For 15 sheets that contain lead, the band gap and layer spacing were calculated with rev-vdW-DF2 in VASP. The values are collected in the following table.

| crystal | form | band gap (eV) | layer spacing (Å) |
|---|---|---|---|
| Si2Pb3C3 | 2 layers | 0.00 | 15.4857 |
| Ge2PbC3 | 2 layers | 0.00 | 11.1634 |
| Pb4TeSe2S | 2 layers | 0.92 | 6.0509 |
| MgPbO2 | 4 layers | 1.82 | 4.6106 |
| SiPb3C2 | 2 layers | 0.00 | 12.4996 |
| MgPb3O4 | 2 layers | 2.40 | 4.9338 |
| SiPbSbAs | 2 layers | 0.00 | 9.1522 |
| ZnPbO2 | 2 layers | 0.00 | 13.3746 |
| SnPbO2 | 3 layers | 1.06 | 5.0778 |
| Pb3SeC | 2 layers | 0.00 | 10.2073 |
| SnPbNF | 2 layers | 0.00 | 5.1454 |
| ZrPbBr6 | 3 layers | 2.60 | 6.2849 |
| SrPbPI | turned 180°, Pb over P | 0.00 | 8.5078 |
| PbCl2 | parallel, Cl over Pb | 2.99 | 5.6151 |
| CdPbO2 | 2 layers | 1.18 | 4.0815 |

The band gap and the layer spacing tend to move in opposite directions: where the band gap is larger, the layer spacing is mostly smaller. ZrPbBr6 and SnPbO2 run against this tendency. ZrPbBr6 has the larger band gap of the two (2.60 eV and 1.06 eV), while its layer spacing is larger (6.2849 Å and 5.0778 Å). The largest layer spacing in the table belongs to Si2Pb3C3 (15.4857 Å), the smallest to CdPbO2 (4.0815 Å).